Below are the band gap and formation energy of 6 crystals of space group Amm2 that contain chlorine. All values were calculated with rev-vdW-DF2 in Quantum ESPRESSO.

```
crystal    band gap (eV)  formation energy (eV/atom)
KInBrCl              1.6                       -1.45
In2BrCl              1.1                       -0.92
Ru2Br3Cl3            0.0                       -0.62
InCuBrCl             0.3                       -0.57
InAuBrCl             0.0                       -0.53
Au2ICl               0.0                       -0.01
```

As a tendency, crystals with a higher formation energy showed a smaller band gap. InCuBrCl and Ru2Br3Cl3 went against this. InCuBrCl had the higher formation energy, -0.57 eV/atom against -0.62 eV/atom, but its band gap, 0.3 eV, was larger than the 0.0 eV of Ru2Br3Cl3.